**Calculated density, volume per atom and formation energy of crystals that contain silicon**

The table below gives the density, volume per atom and formation energy for 10 crystals that contain silicon, all of them calculated with SevenNet-0 in SevenNet.

| crystal | structure | density (g/cm³) | volume per atom (Å³) | formation energy (eV/atom) |
|---|---|---|---|---|
| SiSn | rock salt | 5.400 | 22.57 | 0.318 |
| Ti2Si3Sn2C3 | R3m | 4.742 | 15.88 | 0.259 |
| Si3Ge2C3 | P3m1 | 3.714 | 14.84 | 0.238 |
| Si4Ge6SnPb | Cm | 4.860 | 24.89 | 0.075 |
| Al5Si | C2/m | 2.783 | 16.21 | 0.058 |
| Mn2Al2SiGe | P4/nmm | 5.056 | 14.48 | -0.302 |
| NbSi2 | P6_222 | 5.578 | 14.79 | -0.563 |
| Ni2PdIrSi4 | Pm | 8.076 | 13.58 | -0.583 |
| NiPt2IrSi4 | Pm | 10.841 | 14.43 | -0.660 |
| ZrHfSi2O8 | P-4m2 | 6.038 | 10.40 | -2.600 |

As a rule, though not without exception, a crystal with a higher formation energy also has a larger volume per atom here. The trend breaks down for Ti2Si3Sn2C3 relative to Si4Ge6SnPb. Its formation energy is higher, at 0.259 eV/atom against 0.075 eV/atom, but its volume per atom is smaller, at 15.88 Å³ against 24.89 Å³. Averaged over the 3 crystals that contain tin, the volume per atom is 21.11 Å³. For the other crystals the mean is 14.10 Å³. I find the largest volume per atom for Si4Ge6SnPb (24.89 Å³) and the smallest volume per atom for ZrHfSi2O8 (10.40 Å³).